Computed linear thermal expansion coefficient at 300 K, heat capacity at 300 K, Grüneisen parameter and volume per atom for a set of crystals that contain tantalum

For 9 crystals that contain tantalum, the linear thermal expansion coefficient at 300 K, heat capacity at 300 K, Grüneisen parameter and volume per atom were calculated with PET-OMAD-S using UPET, and the results are collected in the table below.

| crystal | structure | linear thermal expansion at 300 K (×10⁻⁶/K) | isobaric heat capacity at 300 K (J/(K·mol of atoms)) | Grüneisen parameter at 300 K | volume per atom (Å³) |
|---|---|---|---|---|---|
| TiTaCu2 | Pmmm | 13.24 | 24.3 | 2.11 | 14.06 |
| LiTaO3 | P6_322 | 9.05 | 18.8 | 1.60 | 9.76 |
| TiTaRh6 | Fm-3m | 8.37 | 23.9 | 2.29 | 13.94 |
| Ta2NbB6 | R-3m | 7.98 | 16.9 | 2.05 | 9.06 |
| Ta3NbP4 | C2 | 6.12 | 21.8 | 1.53 | 15.48 |
| TaCo2Ir | P4/mmm | 6.00 | 23.5 | 1.65 | 12.68 |
| TaMo3 | P4/mmm | 5.42 | 23.5 | 1.58 | 15.83 |
| TaW2 | Fmmm | 5.07 | 24.0 | 1.58 | 16.26 |
| TaSiC2 | P3m1 | 2.86 | 17.0 | 0.74 | 12.22 |

- At 16.26 Å³, the volume per atom of TaW2 is the largest in the set. At the other end, Ta2NbB6 has a volume per atom of 9.06 Å³.
- On the whole, the heat capacity at 300 K tends to rise with the volume per atom.
- The tendency does not hold for Ta3NbP4 and TiTaRh6. The volume per atom is 15.48 Å³ for Ta3NbP4 and 13.94 Å³ for TiTaRh6, while the heat capacity at 300 K is 21.8 J/(K·mol of atoms) and 23.9 J/(K·mol of atoms) respectively, so the heat capacity at 300 K of Ta3NbP4 is lower.